We calculated the minimum direct gaps of 6 crystals of space group P-4m2 that contain oxygen with G0W0@PBE, using VASP. The table collects the results. Before these calculations, the structures had been relaxed with r2SCAN. Unlike the other columns, the mean atomic mass is taken from the formula alone.

| crystal | mean atomic mass (u) | minimum direct gap (eV) |
|---|---|---|
| ScNbO4 | 33.6 | 3.3 |
| HfTiO4 | 48.4 | 4.0 |
| HfGeO4 | 52.5 | 2.5 |
| ZrHfO4 | 55.6 | 6.0 |
| YTaO4 | 55.6 | 4.1 |
| ZrHf3O8 | 62.9 | 6.1 |

Crystals with a larger minimum direct gap mostly have a higher mean atomic mass too. Compare ScNbO4 and HfGeO4. The minimum direct gap of ScNbO4 is larger, 3.3 eV against 2.5 eV, but its mean atomic mass is lower: 33.6 u against 52.5 u. The minimum direct gap ranges from 2.5 eV for HfGeO4 up to 6.1 eV for ZrHf3O8.